Volume per atom and minimum direct gap of crystals of three elements

For 9 crystals of three elements, volume per atom and minimum direct gap were computed using vdW-DF-cx in SIESTA, and the results are collected below.

| crystal | volume per atom (Å³) | minimum direct gap (eV) |
|---|---|---|
| Mg2TeSe (I-42d) | 30.32 | 2.510 |
| Sc4GeTe7 (P-3m1) | 28.71 | 1.008 |
| Ca3SiSe (P3m1) | 28.00 | 0.834 |
| SnSeS (P3m1) | 24.82 | 0.955 |
| HfSnS4 (P-3m1) | 22.22 | 1.510 |
| Y2H2C (I-4m2) | 21.23 | 1.296 |
| ScPdAs (half-Heusler) | 18.86 | 0.713 |
| WMoS4 (C2/m) | 17.65 | 1.558 |
| ScGaN2 (R-3m) | 10.51 | 2.776 |

At 30.32 Å³, the volume per atom of Mg2TeSe is the largest in the set, while ScGaN2 sits at the bottom with 10.51 Å³. For these entries, volume per atom and minimum direct gap appear unrelated. The 3 crystals that contain selenium have a mean volume per atom of 27.71 Å³. The others average 19.86 Å³.